### Calculated densities of states near the Fermi level of crystals of space group P2/m

For 7 crystals of space group P2/m, the densities of states near the Fermi level given here were obtained from LDA calculations carried out with GPAW. Each structure entered these calculations after a prior relaxation with r2SCAN+D3(BJ). The mean atomic mass needs no calculation of the crystal and is obtained from the formula alone.

| crystal | DOS within 0.2 eV of the Fermi level (states/eV per atom) | mean atomic mass (u) |
|---|---|---|
| TaPtTe4 | 0.607 | 147.74 |
| NbPtTe4 | 0.655 | 133.06 |
| VPtTe4 | 0.670 | 126.07 |
| InSbTe3 | 0.349 | 123.88 |
| TaPtSe4 | 0.517 | 115.32 |
| ZrHfTe2Se2 | 0.177 | 113.81 |
| HfSnSe4 | 0.284 | 102.18 |

Among the entries, VPtTe4 has the highest density of states near the Fermi level at 0.670 states/eV per atom, while ZrHfTe2Se2 has the lowest, at 0.177 states/eV per atom. In general, a higher mean atomic mass goes along with a higher density of states near the Fermi level in this set. The tendency does not hold for every pair. TaPtTe4 has the higher mean atomic mass (147.74 u against 126.07 u for VPtTe4), yet its density of states near the Fermi level of 0.607 states/eV per atom is lower than that of VPtTe4, at 0.670 states/eV per atom. For the 4 crystals that contain platinum, the mean density of states near the Fermi level comes to 0.612 states/eV per atom, and for the others to 0.270 states/eV per atom. Similar mean atomic masses, 115.32 u for TaPtSe4 and 113.81 u for ZrHfTe2Se2, go here with distinctly different densities of states near the Fermi level, 0.517 states/eV per atom and 0.177 states/eV per atom. In the series VPtTe4 0.670 states/eV per atom, NbPtTe4 0.655 states/eV per atom, TaPtTe4 0.607 states/eV per atom, each step down the group brings a decrease in the density of states near the Fermi level.